The following table gives calculated mean nearest-neighbour distance and density for 11 crystals that contain selenium. The calculations used PBE+D3(BJ) and were carried out in GPAW. Unlike the other columns, the mean atomic mass needs no calculation, since the formula alone determines it.

```
crystal          structure  mean nearest-neighbour distance (Å)  mean atomic mass (u)  density (g/cm³)
Bi2Se                P-3m1                                3.015                   166             9.12
TaSe2                 C2/m                                2.556                   113             8.98
W2Mo2TeSe7              Pm                                2.543                   103             8.44
TaMoTe2Se2            P3m1                                2.626                   115             8.43
Re3MoSe3S5              Pm                                2.417                    88             8.12
W4SeS7                  Pm                                2.417                    87             8.12
Hf2TeSe3              P3m1                                2.701                   120             7.90
Nb4FeSe8              C2/m                                2.496                    81             7.14
Nb4Te3Se5             P3m1                                2.639                    96             7.00
Al4Ga2In2Te3Se5         Pm                                2.516                    78             4.68
Ge4SeS7               P3m1                                2.430                    49             4.17
```

In most rows, a larger mean nearest-neighbour distance is paired with a higher mean atomic mass. Treat this as a tendency, not a rule. When Al4Ga2In2Te3Se5 and Re3MoSe3S5 are compared, the tendency is reversed: Al4Ga2In2Te3Se5 has the larger mean nearest-neighbour distance, 2.516 Å against 2.417 Å, yet its mean atomic mass is lower, 78 u against 88 u. Nb4Te3Se5 and TaSe2 are a further exception. The mean nearest-neighbour distance is larger for Nb4Te3Se5 (2.639 Å) than for TaSe2 (2.556 Å), but the mean atomic mass does not follow, since 96 u for Nb4Te3Se5 is lower than 113 u for TaSe2.